**Selected crystals with the hcp structure and their calculated volume per atom and density**

For 9 crystals with the hcp structure, the volume per atom and density given here were obtained from calculations with PBE+SOC, performed in VASP.

```
crystal  volume per atom (Å³)  density (g/cm³)
Rh                       14.1             12.1
Rb                       91.2              1.6
Re                       15.0             20.7
Pb                       32.2             10.7
Ru                       13.8             12.2
La                       37.5              6.2
Ge                       19.3              6.3
Au                       17.8             18.4
Te                       31.8              6.7
```

- In general, the volume per atom tends to be smaller where the density is higher.
- Re and Ru do not follow the tendency. The density is 20.7 g/cm³ for Re and 12.2 g/cm³ for Ru, so higher for Re, while the volume per atom of Re (15.0 Å³) is larger than that of Ru (13.8 Å³).
- The mean atomic mass of Re is 186 u, whereas that of Ru is 101 u. Because density is this mass divided by the volume per atom, the heavier atoms of Re make it the denser crystal even though its volume per atom is larger.
- In the comparison of Pb with Ge, the expected relation is again not observed: Pb shows the higher density (10.7 g/cm³ versus 6.3 g/cm³), and yet its volume per atom of 32.2 Å³ is larger than the value of 19.3 Å³ for Ge.
- Although Pb has the larger volume per atom, it is the denser of the two, because its atoms are heavier on average: 207 u against 73 u for Ge. Since density equals the mean atomic mass divided by the volume per atom, this difference in mass accounts for the result.
- The volume per atom ranges from 13.8 Å³ for Ru to 91.2 Å³ for Rb.